Calculated density, mean nearest-neighbour distance and formation energy for crystals of two elements

The density, mean nearest-neighbour distance and formation energy of 11 crystals of two elements follow. They were calculated with SevenNet 0.13.0, using SevenNet-0. Unlike the other columns, the mean atomic mass follows from the formula.

| crystal | structure | density (g/cm³) | mean atomic mass (u) | mean nearest-neighbour distance (Å) | formation energy (eV/atom) |
|---|---|---|---|---|---|
| GeO2 | P6_322 | 3.19 | 34.88 | 1.7460 | −1.63 |
| SiSn | wurtzite | 4.40 | 73.40 | 2.6194 | 0.16 |
| TiO2 | P2_1/c | 4.46 | 26.62 | 1.9154 | −3.03 |
| CuBr | zinc blende | 5.15 | 71.72 | 2.4671 | −0.33 |
| PbS2 | I4/mcm | 6.16 | 90.44 | 2.4319 | −0.27 |
| Ti2Ag | I4/mmm | 6.44 | 67.87 | 2.8420 | −0.13 |
| MgRu2 | cubic Laves | 7.77 | 75.48 | 2.7253 | 0.03 |
| RuSi | P2_13 | 8.28 | 64.58 | 2.4927 | −0.68 |
| Nb3Ag | Cmmm | 8.79 | 96.65 | 2.8168 | 0.08 |
| InAg3 | I4/mmm | 9.57 | 109.61 | 2.9952 | −0.05 |
| PtRu3 | Imm2 | 14.34 | 124.57 | 2.6230 | 0.01 |

The formation energy is highest for SiSn, 0.16 eV/atom, and lowest for TiO2, −3.03 eV/atom. In most cases a higher formation energy goes with a higher mean atomic mass. This is a tendency, not a law. Compare SiSn and InAg3. The formation energy of SiSn is higher: 0.16 eV/atom against −0.05 eV/atom. But its mean atomic mass is lower: 73.40 u against 109.61 u. The tendency also fails for Nb3Ag compared with PtRu3. Nb3Ag has the higher formation energy (0.08 eV/atom against 0.01 eV/atom). Its mean atomic mass is nevertheless lower (96.65 u against 124.57 u).